Summary of density of states near the Fermi level and work function for films with (100) faces

Calculated values of density of states near the Fermi level and work function are given below for 10 films with (100) faces. All calculations used PBEsol and were run in CP2K. Before these calculations, all structures had been relaxed using PBE.

| crystal | crystal structure | film | DOS within 0.2 eV of the Fermi level (states/eV per atom) | work function (eV) |
|---|---|---|---|---|
| Zr2HfN3(100) | C2/m | 6.9 Å | 0.32 | 2.506 |
| Hf2CN(100) | C2/m | 9.7 Å | 0.37 | 3.288 |
| InBi(100) | – | 10 Å, Bi at the surface | 0.38 | 4.050 |
| TiNbO4(100) | I-4m2 | 3.9 Å | 0.43 | 4.218 |
| CuAg2Sn(100) | Pmn2_1 | 4.7 Å | 0.54 | 4.563 |
| NiPtSi2(100) | Pmn2_1 | 3.5 Å | 0.53 | 4.582 |
| WMoSi4(100) | C2/m | 11.8 Å | 0.43 | 4.585 |
| CoNiSiGe(100) | P2_1 | 4.6 Å | 0.64 | 4.861 |
| CoPtSiGe(100) | P2_1 | 4.8 Å | 0.86 | 4.863 |
| Co2ReWP2(100) | Pmn2_1 | 3.8 Å | 1.09 | 5.103 |

For work function, the extremes are Co2ReWP2(100) at 5.103 eV and Zr2HfN3(100) at 2.506 eV, the former being the largest and the latter the smallest in the table. On the whole, crystals with a larger work function also have a higher density of states near the Fermi level. WMoSi4(100) and CuAg2Sn(100) are an exception: the work function of WMoSi4(100) is larger (4.585 eV against 4.563 eV), but its density of states near the Fermi level of 0.43 states/eV per atom is lower than that of CuAg2Sn(100) (0.54 states/eV per atom). For the 3 entries that contain cobalt, the mean work function is 4.942 eV. The remaining entries have a mean of 3.970 eV.